All values below come from PBEsol calculations in VASP and give the surface energy and net spin moment per atom of 7 films with (11-20) faces.

| crystal | crystal structure | film | surface energy (J/m²) | net moment per atom (μB) |
|---|---|---|---|---|
| CoPd(11-20) | R-3m | 5.3 Å | 2.1 | 1.12 |
| Gd2O3(11-20) | P-3m1 | 3.7 Å | 1.2 | 2.80 |
| V2C(11-20) | CdI2 type | 7.2 Å | 3.7 | 0.16 |
| CoAg(11-20) | R-3m | 9.3 Å | 1.4 | 0.86 |
| CoCu3(11-20) | R-3m | 7.5 Å | 2.1 | 0.40 |
| NiPt(11-20) | WC type | 8.0 Å | 2.3 | 0.59 |
| FePd(11-20) | R-3m | 6.7 Å | 2.0 | 1.65 |

Of all entries, V2C(11-20) has the highest surface energy, 3.7 J/m², and Gd2O3(11-20) the lowest, 1.2 J/m². Crystals with a higher surface energy tend to have a smaller net spin moment per atom. Compare CoPd(11-20) with CoAg(11-20): the surface energy of CoPd(11-20) is higher at 2.1 J/m² (against 1.4 J/m²), but its net spin moment per atom of 1.12 μB is larger than the 0.86 μB of CoAg(11-20).